**Films with (001) faces that contain gold, with calculated surface energy and mean nearest-neighbour distance**

This table lists the surface energy and mean nearest-neighbour distance of 6 films with (001) faces that contain gold. All values were calculated with PBEsol in GPAW.

| crystal | crystal structure | film | surface energy (J/m²) | mean nearest-neighbour distance (Å) |
|---|---|---|---|---|
| AlAu(001) | Pnma | 12.5 Å | 1.36 | 2.58 |
| Au(001) | fcc | 4.2 Å | 1.20 | 2.87 |
| AgAu2Sn(001) | Cmcm | 9.9 Å | 0.66 | 2.89 |
| MnAu2(001) | I4/mmm | 4.3 Å | 1.44 | 2.77 |
| AuSn4(001) | Ccce | 9.7 Å | 0.60 | 2.78 |
| AlAu2(001) | I4/mmm | 4.4 Å | 1.29 | 2.74 |

As a rule, the mean nearest-neighbour distance is smaller where the surface energy is higher. This is a tendency, not a strict law. Au(001) and AuSn4(001) are an example where the tendency fails: the surface energy of Au(001) is higher (1.20 J/m² against 0.60 J/m²), and still its mean nearest-neighbour distance, 2.87 Å, is larger than the 2.78 Å found for AuSn4(001). The mean nearest-neighbour distance ranges from 2.58 Å for AlAu(001) to 2.89 Å for AgAu2Sn(001).